Data on films that contain titanium: work function, mean nearest-neighbour distance and surface energy

For each of 7 films that contain titanium, the table gives the work function, mean nearest-neighbour distance and surface energy as calculated with PBEsol in Quantum ESPRESSO.

| crystal | crystal structure | film | work function (eV) | mean nearest-neighbour distance (Å) | surface energy (J/m²) |
|---|---|---|---|---|---|
| Ti2VN3(001) | I4/mmm | 12.5 Å | 3.18 | 2.02 | 1.19 |
| Ti3CN2(001) | Immm | 18.0 Å | 3.01 | 2.08 | 2.96 |
| Hf2Ti2NbC5(010) | Imm2 | 6.7 Å | 3.93 | 2.17 | 1.81 |
| TiPtGe2(100) | Pmn2_1 | 5.5 Å | 4.53 | 2.54 | 1.61 |
| Ti2AlMo(110) | Heusler | 8.9 Å | 4.47 | 2.64 | 2.26 |
| TiW2(001) | Fmmm | 6.7 Å | 5.14 | 2.68 | 3.32 |
| TiTa(010) | Cmmm | 11.5 Å | 4.66 | 2.72 | 2.30 |

The work functions and mean nearest-neighbour distances broadly rise together: crystals with a larger work function mostly show a larger mean nearest-neighbour distance. Ti2VN3(001) is an exception: its work function is larger than that of Ti3CN2(001) (3.18 eV against 3.01 eV), yet its mean nearest-neighbour distance is smaller (2.02 Å against 2.08 Å). At 5.14 eV, the work function of TiW2(001) is the largest in the table. The work function of Ti3CN2(001), at 3.01 eV, is the smallest.